**Crystals that contain indium with their calculated Debye temperature and longitudinal speed of sound**

This table gives calculated Debye temperature and longitudinal speed of sound for 13 crystals that contain indium. The method is PET-OMat-S, and the calculations were done in UPET 0.3.1. Unlike the other columns, the mean atomic mass needs no calculation. The formula fixes it.

| crystal | mean atomic mass (u) | elastic Debye temperature (K) | longitudinal speed of sound (km/s) |
|---|---|---|---|
| In3CuSn (Cm) | 105.3 | 84.96 | 2.7 |
| InAgSn (P3m1) | 113.8 | 157.31 | 2.8 |
| In2CoAuSn6 (C2) | 119.8 | 183.15 | 3.1 |
| GaIn3BiAs3 (Amm2) | 106.0 | 193.64 | 3.4 |
| LuInCo2 (Pmma) | 101.9 | 274.23 | 4.0 |
| In2Cu2Se3S (C2) | 78.2 | 232.09 | 4.0 |
| In3SbP2 (Imm2) | 88.0 | 247.84 | 4.1 |
| CaAlIn (Imma) | 60.6 | 291.72 | 4.3 |
| In5As2P3 (R3m) | 81.7 | 266.61 | 4.3 |
| GaIn5As2P4 (P1) | 76.5 | 283.33 | 4.5 |
| GaIn3S6 (R3) | 60.7 | 264.74 | 4.7 |
| Mn6GaInC2 (Fm-3m) | 53.8 | 432.64 | 5.3 |
| InFe2Co4Ge (P4/nmm) | 66.9 | 378.60 | 5.3 |

As a rule here, the longitudinal speed of sound is higher in crystals whose Debye temperature is higher. Not every crystal fits. CaAlIn has the higher Debye temperature (291.72 K, against 264.74 K for GaIn3S6) but the lower longitudinal speed of sound (4.3 km/s, against 4.7 km/s). Taken as a group, the 3 crystals that contain tin have a mean longitudinal speed of sound of 2.9 km/s. The remaining crystals have a mean of 4.4 km/s.